We calculated the formation energy, band gap and volume per atom of 13 crystals that contain fluorine with WC, using SIESTA 5.4.2. The values are collected below.

\begin{tabular}{lrrrr}
\hline
crystal & structure & formation energy (eV/atom) & band gap (eV) & volume per atom (Å³) \\
\hline
BaF2 & fluorite & -4.0572 & 6.95 & 19.331 \\
BaHfO2F2 & R3m & -3.6191 & 4.60 & 14.320 \\
Mg3ZnF8 & C2/m & -3.3273 & 5.85 & 11.358 \\
LuSF & R-3m & -3.0308 & 2.05 & 18.000 \\
Na4LiF5 & R-3m & -2.8237 & 6.37 & 11.760 \\
CsRbBi2F8 & P2/m & -2.7610 & 4.45 & 18.504 \\
BiF3 & Fm-3m & -2.3349 & 3.95 & 11.657 \\
Li2AgF3 & C2/m & -2.3066 & 2.01 & 10.669 \\
LiAgF2 & Pmn2\_1 & -1.9316 & 1.14 & 12.996 \\
LiAg4F5 & R-3m & -1.3534 & 0.00 & 12.832 \\
Ag2F3 & R-3c & -1.0618 & 0.00 & 15.284 \\
SnBiF & P-6m2 & -0.8236 & 0.00 & 21.740 \\
InCuNF & P3m1 & -0.5414 & 0.00 & 15.251 \\
\hline
\end{tabular}

- The band gap mostly runs against the formation energy. A crystal whose formation energy is higher usually has a smaller band gap.
- Na4LiF5 goes against this tendency. Its formation energy is higher than that of BaHfO2F2 (-2.8237 eV/atom against -3.6191 eV/atom), yet its band gap is larger (6.37 eV against 4.60 eV).
- Averaged over the 4 crystals that contain silver, the band gap is 0.79 eV. For the rest it is 3.80 eV.

Band gaps calculated with WC are usually smaller than measured ones. These calculations say nothing about whether each crystal can be made. Some of them have never been more than hypothetical.